# The Fermi velocity, formation energy and density of states near the Fermi level of crystals that contain tungsten

The table below lists the Fermi velocity, formation energy and density of states near the Fermi level of 9 crystals that contain tungsten, all calculated with MS2 in VASP.

```
crystal,structure,mean Fermi velocity (×10⁵ m/s),formation energy (eV/atom),DOS within 0.2 eV of the Fermi level (states/eV per atom)
TaW2Mo,P4/mmm,8.049,-0.073,0.4
NbW,Cmmm,7.549,-0.024,0.6
WN,WC type,7.384,-0.105,0.5
TaNbW2,P4/mmm,7.018,-0.050,0.6
TiWCN,R3m,6.536,-0.670,0.3
WAs2,I4/mmm,5.109,0.182,0.7
TiTaW2,P4/mmm,4.907,0.012,1.2
WGe2,I4/mmm,4.617,-0.041,0.3
WAs,I4_1md,4.195,0.120,0.6
```

Of all the crystals in the table, WAs2 has the highest formation energy, 0.182 eV/atom, and TiWCN the lowest, -0.670 eV/atom. On the whole, the density of states near the Fermi level is higher where the formation energy is higher. This is a tendency, not a strict law. WGe2 is an exception: its formation energy is higher than that of WN (-0.041 eV/atom against -0.105 eV/atom), yet its density of states near the Fermi level is lower, 0.3 states/eV per atom against 0.5 states/eV per atom.